Below are the maximum shift of a host atom and defect formation energy of 6 lithium interstitials. All values were calculated with PBE, using SIESTA 5.4.2.

```
crystal	crystal structure	defect	max. shift of a host atom (Å)	defect formation energy (eV)
LiTi2O4	spinel	Li interstitial, cell of 29 atoms	1.348	-0.4
Li	bcc	Li interstitial, cell of 33 atoms	1.194	0.7
LiPtF6	R-3	Li interstitial, cell of 33 atoms	0.216	-5.4
WO3	P-42_1m	Li interstitial, cell of 33 atoms	0.216	-2.5
Li16Nb2N8O	R-3	Li interstitial, cell of 28 atoms	0.197	2.4
Li2Si	R-3m	Li interstitial, cell of 25 atoms	0.136	-0.4
```

Highest value of defect formation energy: the Li interstitial in Li16Nb2N8O, 2.4 eV. Lowest value: the Li interstitial in LiPtF6, -5.4 eV. Between the maximum shift of a host atom and the defect formation energy there is no clear relation in this data.

The defects considered carry no charge, and the reference for exchanged atoms is the pure elements.